### Calculated formation energy, density of states near the Fermi level and mean nearest-neighbour distance for crystals of space group P-6m2

This table holds calculated formation energy, density of states near the Fermi level and mean nearest-neighbour distance for 10 crystals of space group P-6m2. The method was PBEsol, run in VASP. Bear in mind that the mean atomic mass is not a computed value. The formula fixes it.

| crystal | formation energy (eV/atom) | DOS within 0.2 eV of the Fermi level (states/eV per atom) | mean nearest-neighbour distance (Å) | mean atomic mass (u) |
|---|---|---|---|---|
| Ti3CrN4 | −1.3677 | 0.714 | 2.0768 | 31.5 |
| Al7Cu | 0.0065 | 0.433 | 2.7271 | 31.6 |
| Mg7Sn | −0.0598 | 0.458 | 3.1221 | 36.1 |
| TiIn2CoN4 | −0.1653 | 0.317 | 2.0229 | 49.1 |
| In2CdGeO6 | −1.3808 | 0.089 | 1.9943 | 51.1 |
| NbNi6Mo | −0.1926 | 0.702 | 2.4959 | 67.6 |
| LaNi4Cu | −0.2612 | 0.951 | 2.4986 | 72.9 |
| Ru3Mo | 0.0436 | 0.942 | 2.6543 | 99.8 |
| Zn4Bi3Sb | 0.1111 | 0.364 | 2.7544 | 126.3 |
| In7Bi | 0.0164 | 0.521 | 3.3093 | 126.6 |

In7Bi has the largest mean nearest-neighbour distance in the table, at 3.3093 Å. In2CdGeO6 has the smallest mean nearest-neighbour distance, at 1.9943 Å. Here mean nearest-neighbour distance and formation energy mostly rise together. A larger mean nearest-neighbour distance usually comes with a higher formation energy.

Mg7Sn is an exception. Its mean nearest-neighbour distance is larger than that of Ru3Mo (3.1221 Å against 2.6543 Å). Yet its formation energy is lower: −0.0598 eV/atom against 0.0436 eV/atom. Another counter-example is LaNi4Cu compared with TiIn2CoN4. The larger mean nearest-neighbour distance belongs to LaNi4Cu, with 2.4986 Å against 2.0229 Å. Even so, LaNi4Cu has a formation energy of −0.2612 eV/atom, which is lower than the −0.1653 eV/atom of TiIn2CoN4.